The density of states near the Fermi level, density and maximum atomic spin moment shown here were calculated for 15 crystals that contain lanthanum with the unnamed plane-wave code at the PBEsol level.

```
crystal,structure,DOS within 0.2 eV of the Fermi level (states/eV per atom),density (g/cm³),max. spin moment of an atom (μB)
LaMnZn2,P4/mmm,0.772,7.36,3.3
LaYFe2O6,P-3m1,0.485,5.56,3.0
LaMnBiAs,I4/mmm,1.105,8.50,2.8
LaCrAsS,P4/nmm,0.234,5.67,2.8
LaCrBiO,P4/nmm,0.529,8.30,2.6
BaLaFe2O6,R32,0.334,7.06,2.6
LaLuFe2O6,R32,0.543,8.06,2.4
La2Co2Se2O3,I4/mmm,0.552,6.93,2.2
La2VFeS6,Fm-3m,0.883,5.12,2.0
La2ScFeO6,P4/mmm,0.391,6.59,1.9
LaCo5,P6/mmm,1.569,8.69,1.5
La2CoCuO6,R-3,0.593,7.37,0.8
LaTiPt2,Heusler,1.313,12.20,0.8
La2Co3,Cmce,0.902,8.35,0.8
LaCoSi,P4/nmm,0.508,6.55,0.4
```

At 1.569 states/eV per atom, the density of states near the Fermi level of LaCo5 is the highest in the table. At 0.234 states/eV per atom, that of LaCrAsS is the lowest. Density and density of states near the Fermi level mostly change together, with higher densities going along with higher densities of states near the Fermi level. Compare BaLaFe2O6 and La2VFeS6. With 7.06 g/cm³, the density of BaLaFe2O6 is higher than the 5.12 g/cm³ of La2VFeS6, yet its density of states near the Fermi level, 0.334 states/eV per atom, is lower than 0.883 states/eV per atom. The tendency likewise fails for LaCrBiO and LaMnZn2. With 8.30 g/cm³ against 7.36 g/cm³, LaCrBiO has the higher density, while its density of states near the Fermi level (0.529 states/eV per atom) is lower than that of LaMnZn2 (0.772 states/eV per atom). The mean density of states near the Fermi level is 0.490 states/eV per atom among the 7 crystals that contain oxygen and 0.911 states/eV per atom among the others.